# Calculated volume per atom and density for crystals of space group P4/nbm

I used VASP 6.6.1 with PBE to calculate the volume per atom and density of the 8 crystals of space group P4/nbm in this table. The mean atomic mass column comes straight from the formula, not from the calculations.

```
crystal  mean atomic mass (u)  volume per atom (Å³)  density (g/cm³)
CaGeH4                     19                  11.6             2.79
Al4Co                      33                  16.1             3.44
GeP4                       39                  18.0             3.62
TaAl4                      58                  18.5             5.19
Zr4Sb                      97                  24.4             6.61
Cd4Se                     106                  24.6             7.13
In4Ru                     112                  25.2             7.38
Hf4Si                     148                  21.6            11.42
```

There is no swap anywhere. The sequence by density matches the sequence by mean atomic mass entry for entry. Of all entries, Hf4Si comes out with the highest density (11.42 g/cm³). The lowest density is that of CaGeH4, at 2.79 g/cm³.

With PBE the volumes usually come out slightly larger than measured, and the densities slightly too low as a result.